The table lists electron affinity, minimum direct gap and ionisation energy for 8 films with (110) faces, all calculated with LDA in SIESTA. No relaxation was part of these runs. The structures had already been relaxed with PBEsol.

| crystal | crystal structure | film | electron affinity (eV) | minimum direct gap (eV) | ionisation energy (eV) |
|---|---|---|---|---|---|
| HfSiO4(110) | I4_1/amd | 4.6 Å | 4.21 | 3.9 | 8.1 |
| Si2N2O(110) | Cmc2_1 | 18.8 Å | 3.26 | 3.8 | 7.0 |
| HfTiO4(110) | I4_1/amd | 9.5 Å | 4.55 | 3.1 | 7.6 |
| CsKSiF6(110) | F-43m | 6.1 Å | 0.83 | 7.1 | 7.9 |
| ScN(110) | rock salt | 9.5 Å | 2.98 | 0.7 | 3.3 |
| Cs2Ga2Br3Cl3(110) | Fmm2 | 15.0 Å | 4.64 | 1.1 | 5.6 |
| Pb2SeS(110) | P4/mmm | 12.0 Å | 3.71 | 1.0 | 4.7 |
| RbAuO(110) | I4/mmm | 7.0 Å | 1.72 | 1.7 | 3.4 |

At the top of the range sits HfSiO4(110), with an ionisation energy of 8.1 eV. ScN(110) is at the bottom with 3.3 eV. There is a general tendency for a higher ionisation energy to come with a larger minimum direct gap. Compared with CsKSiF6(110), HfSiO4(110) has a higher ionisation energy, 8.1 eV against 7.9 eV, and nevertheless a smaller minimum direct gap, 3.9 eV against 7.1 eV. The 3 crystals that contain silicon have a mean ionisation energy of 7.7 eV, against 4.9 eV for the rest.